The values in the table below are the minimum direct gaps of 12 crystals that contain carbon, calculated with TPSS using VASP 6.6.1. I should add that the structures used here had already been relaxed with PBEsol. The mean atomic mass follows from the formula of each crystal and is not one of the calculated results.

| crystal | structure | minimum direct gap (eV) | mean atomic mass (u) |
|---|---|---|---|
| Si3Sn2C5 | R3m | 1.901 | 38 |
| Sr2Li2TeC | Pmn2_1 | 0.608 | 55 |
| Al4C3 | R-3m | 1.952 | 21 |
| MgCdC2O6 | R-3 | 4.820 | 26 |
| SiC | zinc blende | 4.494 | 20 |
| Fe3RuC4 | R3 | 0.511 | 40 |
| SnC2O6 | C222 | 2.552 | 27 |
| HfSiC2 | R3m | 1.256 | 58 |
| Si5SnC6 | P3m1 | 2.284 | 28 |
| SiC | R3m | 2.906 | 20 |
| Si4SnC5 | R3m | 1.933 | 29 |
| Si4GeC5 | P3m1 | 2.700 | 25 |

MgCdC2O6 comes out with the largest minimum direct gap in the table (4.820 eV), and Fe3RuC4 with the smallest minimum direct gap (0.511 eV). The minimum direct gap tends to move opposite to the mean atomic mass, in the sense that crystals whose mean atomic mass is higher mostly have a smaller minimum direct gap. Not every pair fits, though. MgCdC2O6 has a mean atomic mass of 26 u and Al4C3 one of 21 u, so MgCdC2O6 is the one with the higher mean atomic mass, and still its minimum direct gap of 4.820 eV is larger than the 1.952 eV of Al4C3. A further case is HfSiC2 set against Fe3RuC4. Even though the mean atomic mass of HfSiC2 (58 u) is higher than that of Fe3RuC4 (40 u), its minimum direct gap is larger, at 1.256 eV compared with 0.511 eV for Fe3RuC4.